# Table of defect formation energy, maximum gap near the Fermi level and maximum atomic spin moment: point defects in crystals that contain zinc

We ran PBEsol calculations in VASP for 7 point defects in crystals that contain zinc, and the table shows the resulting defect formation energy, maximum gap near the Fermi level and maximum atomic spin moment.

```
crystal     crystal structure                                                                 defect  defect formation energy (eV)  max. gap near the Fermi level (eV)  max. spin moment of an atom (μB)
ZnNi3O4                  R-3m                    O vacancy (next to 4 Ni and 2 Zn), cell of 31 atoms                           2.9                                 0.5                              1.28
Zn2GeSnO6                  R3                                    Zn-on-Ge antisite, cell of 40 atoms                           4.3                                 1.4                              0.14
MgZnS2                  P-4m2  Zn vacancy, +1.5% biaxial strain in the (001) plane, cell of 31 atoms                           4.7                                 2.4                              0.20
MgZn2O3                    Cm                             Zn vacancy (site 1 of 4), cell of 35 atoms                           5.7                                 1.6                              0.25
V2ZnO6                     C2                                           Zn vacancy, cell of 35 atoms                           6.4                                 2.5                              0.19
Mg2Zn2CdO5                 Cm                             Mg vacancy (site 2 of 2), cell of 29 atoms                           8.3                                 1.2                              0.26
Zn2Sn3O8               P6_3mc                                           Sn vacancy, cell of 25 atoms                          10.2                                 0.7                              0.64
```

The maximum gap near the Fermi level spans from 0.5 eV for the O vacancy in ZnNi3O4 up to 2.5 eV for the Zn vacancy in V2ZnO6. Looking at maximum gap near the Fermi level and maximum atomic spin moment side by side, most crystals with a larger maximum gap near the Fermi level show a smaller maximum atomic spin moment. One exception is the Zn vacancy in MgZnS2. Its maximum gap near the Fermi level is larger than that of the Zn-on-Ge antisite in Zn2GeSnO6 (2.4 eV against 1.4 eV), yet its maximum atomic spin moment is larger (0.20 μB against 0.14 μB).

These are neutral defects, and the energies assume atoms are exchanged with the pure elements.